The mean nearest-neighbour distance, elastic constant C33 and formation energy of 7 crystals of four elements were obtained from MACE-MPA-0 calculations performed with MACE and are collected in the table. Unlike the other quantities, the mean atomic mass follows from the composition alone and was not obtained from the calculations.

```json
[
  {"crystal": "Ni2Pt2IrSi4", "structure": "P3m1", "mean nearest-neighbour distance (Å)": 2.372, "C33 (GPa)": 204.0, "formation energy (eV/atom)": -0.330, "mean atomic mass (u)": 90},
  {"crystal": "TiPbSO2", "structure": "P4/mmm", "mean nearest-neighbour distance (Å)": 2.248, "C33 (GPa)": 152.8, "formation energy (eV/atom)": -1.816, "mean atomic mass (u)": 64},
  {"crystal": "Al2NiPtRu", "structure": "I4mm", "mean nearest-neighbour distance (Å)": 2.507, "C33 (GPa)": 294.7, "formation energy (eV/atom)": -0.369, "mean atomic mass (u)": 82},
  {"crystal": "LuGa2InO6", "structure": "P-3m1", "mean nearest-neighbour distance (Å)": 2.008, "C33 (GPa)": 245.2, "formation energy (eV/atom)": -2.410, "mean atomic mass (u)": 53},
  {"crystal": "Mg2AlCuS4", "structure": "I-42m", "mean nearest-neighbour distance (Å)": 2.336, "C33 (GPa)": 84.8, "formation energy (eV/atom)": -1.109, "mean atomic mass (u)": 33},
  {"crystal": "Zr3Al3NiCu2", "structure": "P-62m", "mean nearest-neighbour distance (Å)": 2.586, "C33 (GPa)": 173.1, "formation energy (eV/atom)": -0.528, "mean atomic mass (u)": 60},
  {"crystal": "V2Ga2CoRe3", "structure": "R3m", "mean nearest-neighbour distance (Å)": 2.549, "C33 (GPa)": 424.1, "formation energy (eV/atom)": -0.096, "mean atomic mass (u)": 107}
]
```

Crystals with a higher elastic constant C33 tend to have a higher mean atomic mass as well. LuGa2InO6 goes against this: its elastic constant C33 is higher than that of TiPbSO2 (245.2 GPa against 152.8 GPa), yet its mean atomic mass is lower (53 u against 64 u). The extremes of the elastic constant C33 are given by V2Ga2CoRe3 with 424.1 GPa at the upper end and by Mg2AlCuS4 with 84.8 GPa at the lower end.